You'll find 11 crystals that contain oxygen listed below together with their minimum optical phonon frequency, maximum zone-centre phonon frequency without LO shift and band gap, each calculated with PBEsol using VASP 6.6.1.

\begin{tabular}{lrrrr}
\hline
crystal & structure & min. optical phonon at Γ (cm⁻¹) & max. phonon at Γ, no LO shift (cm⁻¹) & band gap (eV) \\
\hline
MgCO3 & R-3c & 213 & 1447.88 & 5.0 \\
ZrHfGe2O8 & I-4m2 & 98 & 888.44 & 4.2 \\
RbBrO3 & R3m & 75 & 771.94 & 3.7 \\
Li5NbO5 & C2/m & 26 & 721.97 & 3.1 \\
VBO4 & I-4 & 81 & 1081.92 & 2.9 \\
HfCdO3 & R3c & 81 & 770.72 & 2.4 \\
KNa2AuO2 & I4mm & 96 & 586.84 & 2.0 \\
AlWO4 & C2/m & 151 & 882.79 & 1.1 \\
NaLiMn3O6 & C2 & 128 & 594.17 & 0.2 \\
NbPb2O4 & I4/mmm & -32 & 544.87 & 0.0 \\
Sr2CuAsO6 & Fm-3m & 39 & 662.73 & 0.0 \\
\hline
\end{tabular}

The maximum zone-centre phonon frequency without LO shift hardly differs between ZrHfGe2O8 (888.44 cm⁻¹) and AlWO4 (882.79 cm⁻¹), whereas the band gap does: 4.2 eV for ZrHfGe2O8, 1.1 eV for AlWO4. On the whole, crystals with a higher maximum zone-centre phonon frequency without LO shift also have a larger band gap, though not without exceptions. Take AlWO4 and Li5NbO5, which do not fit: the maximum zone-centre phonon frequency without LO shift of AlWO4 is higher (882.79 cm⁻¹, against 721.97 cm⁻¹ for Li5NbO5), whilst its band gap is smaller (1.1 eV, against 3.1 eV). The same happens with VBO4 and RbBrO3. VBO4 has the higher maximum zone-centre phonon frequency without LO shift, at 1081.92 cm⁻¹ compared with 771.94 cm⁻¹, and yet its band gap is smaller, at 2.9 eV compared with 3.7 eV for RbBrO3.

Where the table lists a phonon frequency below zero, the mode is in fact imaginary, so the structure would not be stable in this form.